Using PBE in the unnamed code, the density of states near the Fermi level, density and maximum atomic spin moment were calculated for 16 crystals that contain nickel, and these values make up the table below.

\begin{tabular}{lrrrr}
\hline
crystal & structure & DOS within 0.2 eV of the Fermi level (states/eV per atom) & density (g/cm³) & max. spin moment of an atom (μB) \\
\hline
Fe4Ni & I4/m & 0.88 & 8.025 & 2.60 \\
Mn3Ni3SbP2 & P-6 & 0.72 & 7.598 & 2.45 \\
FeNiW6 & Pm-3 & 0.91 & 16.909 & 1.77 \\
Co3NiPt4 & Im-3m & 1.62 & 15.407 & 2.07 \\
FeCoNi6 & P4/mmm & 1.27 & 8.796 & 2.87 \\
V3Co2NiSi3 & P3m1 & 0.52 & 5.620 & 0.34 \\
Ti4Co3Ni & Im-3m & 1.12 & 6.634 & 0.87 \\
NiAgRu & Fmm2 & 1.45 & 10.207 & 0.70 \\
ZnNi4 & R-3m & 1.42 & 8.774 & 0.62 \\
Al4Co3Ni & Im-3m & 0.54 & 6.060 & 0.32 \\
Al2CoNi & P4/mmm & 0.46 & 5.983 & 0.53 \\
MnNi2Sb & Heusler & 0.58 & 8.755 & 3.56 \\
MnCo2Ni & Pmm2 & 1.47 & 8.670 & 2.25 \\
NiPt2Ru & P4/mmm & 1.40 & 15.946 & 0.36 \\
MnInNi2 & Heusler & 0.70 & 8.570 & 3.53 \\
Fe2Ni5Rh & Pmmm & 0.72 & 9.062 & 2.95 \\
\hline
\end{tabular}

In most cases, the crystals with a higher density of states near the Fermi level are also the ones whose density is higher, so the two properties tend to rise together. When MnCo2Ni and FeNiW6 are compared, the tendency is reversed: MnCo2Ni has the higher density of states near the Fermi level, 1.47 states/eV per atom against 0.91 states/eV per atom, yet its density is lower, 8.670 g/cm³ against 16.909 g/cm³. A useful comparison is between ZnNi4 and NiPt2Ru: their density of states near the Fermi level is very similar at 1.42 states/eV per atom and 1.40 states/eV per atom, while their density is clearly different at 8.774 g/cm³ and 15.946 g/cm³. The density of states near the Fermi level ranges from 0.46 states/eV per atom for Al2CoNi, which has the lowest density of states near the Fermi level, up to 1.62 states/eV per atom for Co3NiPt4, which has the highest density of states near the Fermi level.